VASP was used to compute the formation energy and lattice parameter c of 6 crystals with the rutile structure with SCAN+rVV10. The table collects the results. The mean atomic mass is not a calculated result. It follows directly from each formula.

| crystal | formation energy (eV/atom) | c (Å) | mean atomic mass (u) |
|---|---|---|---|
| Te2C | 1.2256 | 5.9826 | 89.07 |
| CS2 | 0.2260 | 5.7855 | 25.38 |
| IrO2 | -0.9645 | 3.1642 | 74.74 |
| PbO2 | -0.9681 | 3.4141 | 79.73 |
| RuO2 | -1.2949 | 3.1131 | 44.36 |
| WO2 | -1.9999 | 2.6659 | 71.95 |

The lattice parameter c ranges from 2.6659 Å for WO2 up to 5.9826 Å for Te2C. In most cases, the crystal with the higher formation energy also has the larger lattice parameter c. The tendency does not hold for IrO2 and PbO2. With -0.9645 eV/atom against -0.9681 eV/atom, IrO2 has the higher formation energy, but with 3.1642 Å against 3.4141 Å, its lattice parameter c is smaller.